# The maximum gap near the Fermi level and maximum atomic spin moment of point defects in crystals that contain oxygen

The table below listed the maximum gap near the Fermi level and maximum atomic spin moment of 11 point defects in crystals that contain oxygen, all calculated with r2SCAN+rVV10 in VASP.

```
crystal    crystal structure                            defect  max. gap near the Fermi level (eV)  max. spin moment of an atom (μB)
CrClO                   Pmmn  O interstitial, cell of 25 atoms                               1.531                              2.92
NiH2O2                 P-3m1       O vacancy, cell of 44 atoms                               1.979                              1.69
Ba2ZrHfO6              Fm-3m                             25% V                               1.272                              0.97
MoO3                    Pnma                            25% Li                               1.313                              0.87
MgH2O2                 P-3m1       H vacancy, cell of 44 atoms                               3.810                              0.70
CuSiO3                  Pmma        Ag-doped, cell of 40 atoms                               1.428                              0.70
BaO2                  I4/mmm                            10% Cl                               1.108                              0.63
PbO                     Pbcm        Ag-doped, cell of 32 atoms                               1.630                              0.34
Mg3Sn5O8                P4mm        Ga-doped, cell of 32 atoms                               0.589                              0.29
La2SiO5               P2_1/c        Sb-doped, cell of 32 atoms                               2.076                              0.24
ZrO2                P4_2/nmc         Y-doped, cell of 24 atoms                               4.550                              0.07
```

The largest maximum gap near the Fermi level in the table belonged to Y-doped ZrO2, at 4.550 eV, while Ga-doped Mg3Sn5O8 had the smallest maximum gap near the Fermi level, at 0.589 eV. In this table, the maximum gap near the Fermi level and the maximum atomic spin moment showed no clear relation to each other.